**Band gap, electron affinity and ionisation energy of films with (001) faces from calculation**

We calculated the band gap, electron affinity and ionisation energy of 8 films with (001) faces with LAK, using VASP, and collect the results in the table below. The structures entering the calculations were taken from an earlier relaxation with r2SCAN.

```
crystal,crystal structure,film,band gap (eV),electron affinity (eV),ionisation energy (eV)
YAsO4(001),I4_1/a,11.1 Å,4.697,3.1,7.76
NbInO4(001),P2/c,10.3 Å,3.229,3.8,7.08
Al4GeO8(001),C2/m,15.1 Å,2.943,4.0,6.91
SrTe(001),–,"13 Å, Sr at the surface",2.379,2.4,4.79
BaSrTe2(001),–,"13 Å, Ba at the surface",2.059,2.2,4.23
Ge2SnO6(001),C2/c,7.9 Å,1.698,5.8,7.50
Li4HN(001),I4_1/a,7.4 Å,0.930,1.5,2.47
Hf2N2O(001),C2/c,4.8 Å,0.545,2.2,2.78
```

The ionisation energy ranges from 2.47 eV for Li4HN(001) to 7.76 eV for YAsO4(001). The ionisation energy and the electron affinity are positively correlated: where the ionisation energy is higher, the electron affinity is usually larger too. For YAsO4(001) and Al4GeO8(001) the trend is reversed: YAsO4(001) has the higher ionisation energy of the two (7.76 eV against 6.91 eV), while its electron affinity is smaller (3.1 eV against 4.0 eV). The 5 crystals that contain oxygen have a mean ionisation energy of 6.41 eV, compared with 3.83 eV for the remaining crystals.